### Crystals of space group I4/mmm, calculated volume per atom and density

This page collects calculated volume per atom and density for 9 crystals of space group I4/mmm. The calculations used MACE-MPA-0 in MACE. Note on the mass column: these values come from the formulas, not from the calculations.

```
crystal,volume per atom (Å³),mean atomic mass (u),density (g/cm³)
Sc2MnS4Cl2,29.398,38.2,2.159
Na4Br2O,22.412,38.3,2.834
ScMn4Al8,14.610,37.0,4.201
Sr2Cu3Br2O4,19.166,53.6,4.645
Al3Fe2,12.193,38.5,5.247
Sn3SeS2,26.046,83.2,5.304
NbP2,14.291,51.6,5.997
Zr4Bi4C,32.463,134.8,6.893
IrRe3,14.813,187.7,21.041
```

Sorting by volume per atom does not bring any clear order into the mean atomic mass. Zr4Bi4C has the largest volume per atom here (32.463 Å³). Al3Fe2 has the smallest (12.193 Å³).